The table below lists the electron affinity, ionisation energy and minimum direct gap of 14 films with (110) faces, all calculated with PBE0@PBE in GPAW 26.7.0. Before these calculations, the structures had been relaxed with PBEsol.

```
crystal	crystal structure	film	electron affinity (eV)	ionisation energy (eV)	minimum direct gap (eV)
SiGeO4(110)	C222_1	5.0 Å	3.171	10.212	7.121
SnSiO4(110)	C222_1	15.3 Å	4.955	10.058	5.336
Ta2O5(110)	Cmmm	3.7 Å	2.914	8.353	5.478
BN(110)	zinc blende	12.7 Å	3.275	7.955	5.330
In2Se3(110)	Imm2	7.7 Å	3.924	6.905	2.985
MgSiN2(110)	I-42d	6.5 Å	2.151	6.532	4.718
MgCdTe2(110)	I-42d	11.4 Å	3.054	6.382	3.328
InAlN2(110)	I-42d	5.0 Å	3.781	6.290	2.585
SiC(110)	zinc blende	7.7 Å, H-capped	2.421	6.100	3.792
CsI(110)	CsCl type	9.6 Å	0.931	5.981	5.051
ZnSnP2(110)	I-42d	8.0 Å	3.964	5.952	2.454
InP(110)	zinc blende	14.5 Å	3.595	5.910	2.315
GaInP2(110)	Pmn2_1	3.6 Å	3.875	5.362	1.551
Pb3Te2Se(110)	I4/mmm	6.3 Å	2.891	4.933	2.073
```

As a rule, though not without exceptions, the crystals whose minimum direct gap is larger are also those whose ionisation energy is higher. A case that does not fit is that of CsI(110) and In2Se3(110). The minimum direct gap is 5.051 eV for CsI(110) and 2.985 eV for In2Se3(110), and the ionisation energy is 5.981 eV and 6.905 eV, so the crystal with the larger minimum direct gap here has the lower ionisation energy.